## Calculated ionisation energy, minimum direct gap and electron affinity of single layers

Calculated ionisation energy, minimum direct gap and electron affinity are given for 8 single layers, using WC as implemented in Quantum ESPRESSO.

<table>
<tr><th>crystal</th><th>ionisation energy (eV)</th><th>minimum direct gap (eV)</th><th>electron affinity (eV)</th></tr>
<tr><td>GeO</td><td>5.55</td><td>2.1</td><td>3.45</td></tr>
<tr><td>MoTe2</td><td>4.94</td><td>1.2</td><td>3.77</td></tr>
<tr><td>Bi2S3</td><td>6.39</td><td>1.4</td><td>5.39</td></tr>
<tr><td>PtTe2</td><td>4.79</td><td>1.1</td><td>4.08</td></tr>
<tr><td>SnO</td><td>5.48</td><td>3.2</td><td>2.49</td></tr>
<tr><td>PbCl2</td><td>7.24</td><td>3.6</td><td>4.28</td></tr>
<tr><td>GeSe</td><td>4.33</td><td>0.9</td><td>3.44</td></tr>
<tr><td>GeS</td><td>4.60</td><td>1.4</td><td>3.32</td></tr>
</table>

The data show a tendency for minimum direct gap to be larger where ionisation energy is higher. For Bi2S3 and SnO, the trend is reversed: 6.39 eV against 5.48 eV in ionisation energy, but 1.4 eV against 3.2 eV in minimum direct gap, so the minimum direct gap of Bi2S3 is smaller. Among all entries, PbCl2 has the largest minimum direct gap at 3.6 eV, while GeSe has the smallest at 0.9 eV. GeO and SnO have nearly equal ionisation energies (5.55 eV and 5.48 eV) but clearly different minimum direct gaps (2.1 eV and 3.2 eV).